## Films that contain gold: ionisation energy and electron affinity from calculation

For each of 7 films that contain gold, the following table gives the ionisation energy and electron affinity as calculated with r2SCAN in the unnamed plane-wave code.

| crystal | crystal structure | film | ionisation energy (eV) | electron affinity (eV) |
|---|---|---|---|---|
| Cs2CuAuO2(010) | C2/m | 11.6 Å | 2.3 | 1.2 |
| KAuS(100) | Cmcm | 12.5 Å | 4.6 | 2.2 |
| Li4CuAuSb2(11-20) | R3m | 11.3 Å | 3.6 | 3.3 |
| YAuS2(11-20) | P3m1 | 8.8 Å | 4.3 | 3.4 |
| Sr2Au2AsP(11-20) | P-6m2 | 11.0 Å | 3.8 | 3.6 |
| AuSbTe(110) | C2/c | 12.6 Å | 4.9 | 4.4 |
| AuO(001) | C2/c | 5.1 Å | 6.3 | 6.0 |

- With 6.0 eV, AuO(001) shows the largest electron affinity in the table, while the smallest electron affinity, 1.2 eV, belongs to Cs2CuAuO2(010).
- In most cases, a higher ionisation energy goes together with a larger electron affinity.
- This does not hold for KAuS(100) compared with Sr2Au2AsP(11-20). With a higher ionisation energy, 4.6 eV versus 3.8 eV, KAuS(100) nonetheless has a smaller electron affinity, 2.2 eV versus 3.6 eV.